**Crystals of space group R3m: elastic constant C33, elastic constant C44 and effective electron mass**

The table lists the elastic constant C33, elastic constant C44 and effective electron mass of 8 crystals of space group R3m, calculated with PBEsol in VASP. The calculations do not settle which of these crystals can actually be made. Some of them exist only on paper.

| crystal | C33 (GPa) | C44 (GPa) | electron mass (mₑ) |
|---|---|---|---|
| Zr2Si3GeN8 | 296.6 | 86.7 | 0.22 |
| Hf2NiPtGe2 | 273.6 | 71.5 | 0.80 |
| SiSnC2 | 401.7 | 99.5 | 0.31 |
| AlGa4P5 | 173.5 | 45.6 | 0.38 |
| Ga5As4P | 149.8 | 39.9 | 0.04 |
| K2IBrO6 | 26.3 | 16.3 | 0.51 |
| Ge2TeSe | 57.4 | 39.1 | 0.33 |
| LiBrO3 | 25.6 | 4.2 | 0.82 |

Of all entries, SiSnC2 has the highest elastic constant C33 (401.7 GPa) and LiBrO3 the lowest (25.6 GPa). Ranking the crystals by elastic constant C44 gives the same sequence as ranking them by elastic constant C33, with no exception.